The density and mean nearest-neighbour distance of crystals of space group P2_1/c

Calculations with MACE-MPA-0+D3(BJ) in MACE 0.3.16 gave the density and mean nearest-neighbour distance of 11 crystals of space group P2_1/c, which are collected in the table below. No calculation was needed for the mean atomic mass, which was derived from the formula of each crystal.

```json
[
  {"crystal": "LiScTe4", "mean atomic mass (u)": 93.72, "density (g/cm³)": 5.67, "mean nearest-neighbour distance (Å)": 2.819},
  {"crystal": "PtI2", "mean atomic mass (u)": 149.63, "density (g/cm³)": 8.06, "mean nearest-neighbour distance (Å)": 2.625},
  {"crystal": "ZrS2", "mean atomic mass (u)": 51.78, "density (g/cm³)": 4.45, "mean nearest-neighbour distance (Å)": 2.562},
  {"crystal": "IrAs2", "mean atomic mass (u)": 114.02, "density (g/cm³)": 10.80, "mean nearest-neighbour distance (Å)": 2.435},
  {"crystal": "BaPSe3", "mean atomic mass (u)": 81.04, "density (g/cm³)": 4.69, "mean nearest-neighbour distance (Å)": 2.435},
  {"crystal": "NaNbCl6", "mean atomic mass (u)": 41.07, "density (g/cm³)": 2.62, "mean nearest-neighbour distance (Å)": 2.424},
  {"crystal": "ZrO2", "mean atomic mass (u)": 41.07, "density (g/cm³)": 5.64, "mean nearest-neighbour distance (Å)": 2.103},
  {"crystal": "TiO2", "mean atomic mass (u)": 26.62, "density (g/cm³)": 4.57, "mean nearest-neighbour distance (Å)": 1.935},
  {"crystal": "Ca2SiO4", "mean atomic mass (u)": 24.61, "density (g/cm³)": 3.00, "mean nearest-neighbour distance (Å)": 1.836},
  {"crystal": "SiP2O7", "mean atomic mass (u)": 20.20, "density (g/cm³)": 3.50, "mean nearest-neighbour distance (Å)": 1.550},
  {"crystal": "NaHSO4", "mean atomic mass (u)": 17.15, "density (g/cm³)": 2.39, "mean nearest-neighbour distance (Å)": 1.467}
]
```

- No crystal in the table exceeded LiScTe4 in mean nearest-neighbour distance (2.819 Å), and none fell below NaHSO4 (1.467 Å).
- The mean atomic mass and the mean nearest-neighbour distance generally rose together: a higher mean atomic mass mostly went with a larger mean nearest-neighbour distance.
- Compared with ZrS2, IrAs2 had a higher mean atomic mass, 114.02 u against 51.78 u, and yet a smaller mean nearest-neighbour distance, 2.435 Å against 2.562 Å, contrary to the tendency.